**Notes on crystals of two elements: Poisson's ratio, Fermi velocity, longitudinal speed of sound and transverse speed of sound**

Calculations with r2SCAN in VASP 6.6.1 give the Poisson's ratio, Fermi velocity, longitudinal speed of sound and transverse speed of sound of 19 crystals of two elements. The table collects the results.

```json
[
  {"crystal": "Au3Pt", "structure": "Cu3Au type", "Poisson's ratio": 0.4474, "mean Fermi velocity (×10⁵ m/s)": 7.1, "longitudinal speed of sound (km/s)": 3.27, "transverse speed of sound (km/s)": 1.008},
  {"crystal": "NiAu3", "structure": "Cu3Au type", "Poisson's ratio": 0.4409, "mean Fermi velocity (×10⁵ m/s)": 4.8, "longitudinal speed of sound (km/s)": 3.39, "transverse speed of sound (km/s)": 1.103},
  {"crystal": "V3Mo", "structure": "Fm-3m", "Poisson's ratio": 0.4296, "mean Fermi velocity (×10⁵ m/s)": 4.3, "longitudinal speed of sound (km/s)": 5.85, "transverse speed of sound (km/s)": 2.056},
  {"crystal": "InS", "structure": "rock salt", "Poisson's ratio": 0.4206, "mean Fermi velocity (×10⁵ m/s)": 7.9, "longitudinal speed of sound (km/s)": 3.85, "transverse speed of sound (km/s)": 1.427},
  {"crystal": "SnSe", "structure": "P4_2/mmc", "Poisson's ratio": 0.4051, "mean Fermi velocity (×10⁵ m/s)": 5.5, "longitudinal speed of sound (km/s)": 2.85, "transverse speed of sound (km/s)": 1.136},
  {"crystal": "InPd3", "structure": "Cu3Au type", "Poisson's ratio": 0.3771, "mean Fermi velocity (×10⁵ m/s)": 3.7, "longitudinal speed of sound (km/s)": 4.42, "transverse speed of sound (km/s)": 1.963},
  {"crystal": "Mg2Cu", "structure": "antifluorite", "Poisson's ratio": 0.3749, "mean Fermi velocity (×10⁵ m/s)": 9.9, "longitudinal speed of sound (km/s)": 4.67, "transverse speed of sound (km/s)": 2.090},
  {"crystal": "TaW", "structure": "Cmmm", "Poisson's ratio": 0.3700, "mean Fermi velocity (×10⁵ m/s)": 6.5, "longitudinal speed of sound (km/s)": 4.43, "transverse speed of sound (km/s)": 2.013},
  {"crystal": "TiN", "structure": "P6_3/mmc", "Poisson's ratio": 0.3065, "mean Fermi velocity (×10⁵ m/s)": 5.0, "longitudinal speed of sound (km/s)": 9.08, "transverse speed of sound (km/s)": 4.796},
  {"crystal": "SiSn", "structure": "R-3m", "Poisson's ratio": 0.2849, "mean Fermi velocity (×10⁵ m/s)": 4.5, "longitudinal speed of sound (km/s)": 4.56, "transverse speed of sound (km/s)": 2.503},
  {"crystal": "La3Al", "structure": "Cu3Au type", "Poisson's ratio": 0.2761, "mean Fermi velocity (×10⁵ m/s)": 3.2, "longitudinal speed of sound (km/s)": 3.33, "transverse speed of sound (km/s)": 1.854},
  {"crystal": "NbS", "structure": "I4_1md", "Poisson's ratio": 0.2714, "mean Fermi velocity (×10⁵ m/s)": 4.7, "longitudinal speed of sound (km/s)": 7.00, "transverse speed of sound (km/s)": 3.919},
  {"crystal": "MoB2", "structure": "P6/mmm", "Poisson's ratio": 0.2712, "mean Fermi velocity (×10⁵ m/s)": 6.7, "longitudinal speed of sound (km/s)": 8.52, "transverse speed of sound (km/s)": 4.771},
  {"crystal": "Cr2Al", "structure": "I4/mmm", "Poisson's ratio": 0.2679, "mean Fermi velocity (×10⁵ m/s)": 3.1, "longitudinal speed of sound (km/s)": 7.72, "transverse speed of sound (km/s)": 4.344},
  {"crystal": "LaIn3", "structure": "Cu3Au type", "Poisson's ratio": 0.2615, "mean Fermi velocity (×10⁵ m/s)": 6.2, "longitudinal speed of sound (km/s)": 3.60, "transverse speed of sound (km/s)": 2.049},
  {"crystal": "LuGa3", "structure": "Cu3Au type", "Poisson's ratio": 0.2593, "mean Fermi velocity (×10⁵ m/s)": 8.3, "longitudinal speed of sound (km/s)": 4.07, "transverse speed of sound (km/s)": 2.319},
  {"crystal": "NbP", "structure": "NiAs type", "Poisson's ratio": 0.2579, "mean Fermi velocity (×10⁵ m/s)": 3.7, "longitudinal speed of sound (km/s)": 7.22, "transverse speed of sound (km/s)": 4.121},
  {"crystal": "GeC", "structure": "rock salt", "Poisson's ratio": 0.2133, "mean Fermi velocity (×10⁵ m/s)": 7.2, "longitudinal speed of sound (km/s)": 7.19, "transverse speed of sound (km/s)": 4.342},
  {"crystal": "HfAl3", "structure": "I4/mmm", "Poisson's ratio": 0.1820, "mean Fermi velocity (×10⁵ m/s)": 6.9, "longitudinal speed of sound (km/s)": 6.16, "transverse speed of sound (km/s)": 3.843}
]
```

At the top of the range lies Au3Pt, with a Poisson's ratio of 0.4474. At the bottom lies HfAl3, with 0.1820. An inverse trend is visible. Crystals with a higher transverse speed of sound mostly show a lower Poisson's ratio. Compare TiN and LuGa3. The transverse speed of sound of TiN is higher, at 4.796 km/s against 2.319 km/s. Yet its Poisson's ratio is higher: 0.3065 against 0.2593.